The table lists the Young's modulus, density, Poisson's ratio and transverse speed of sound of 14 crystals of space group Pm, calculated with MACE-MPA-0 in MACE 0.3.16.

```
crystal       Young's modulus (GPa)  density (g/cm³)  Poisson's ratio  transverse speed of sound (km/s)
YScAl2N4                     156.10              3.9            0.313                              3.93
MgMn2CdO4                     68.97              4.5            0.378                              2.36
Si4GePbN8                    175.65              5.0            0.293                              3.69
CrInH2O4                     196.17              5.2            0.258                              3.86
GaIn3Sb3P                     51.18              5.3            0.314                              1.93
Ti3PtSi4                     121.18              6.4            0.346                              2.65
NiPdSi2                      170.84              6.8            0.314                              3.08
Lu4S3O3                       77.34              7.6            0.283                              1.99
TiPtRu2Si4                   186.51              8.0            0.306                              2.99
Co3NiGe2                     195.64              9.1            0.332                              2.85
NiAg11Sn3Sb                   47.78              9.4            0.383                              1.36
Cd3Ni2Pt2Sn3                  76.73             10.2            0.350                              1.67
NiPd3Pt2Si3                  137.20             11.2            0.376                              2.11
Pt5IrSiGe2                    85.63             16.1            0.417                              1.37
```

The density ranges from 3.9 g/cm³ for YScAl2N4 to 16.1 g/cm³ for Pt5IrSiGe2. Crystals with a higher transverse speed of sound tend to have a lower density. For Co3NiGe2 and GaIn3Sb3P the trend does not hold: Co3NiGe2 has the higher transverse speed of sound (2.85 km/s, 1.93 km/s for GaIn3Sb3P), and its density of 9.1 g/cm³ is higher than the 5.3 g/cm³ of GaIn3Sb3P. Crystals that contain platinum (5 in total) show a mean density of 10.4 g/cm³, compared with 6.3 g/cm³ for the others.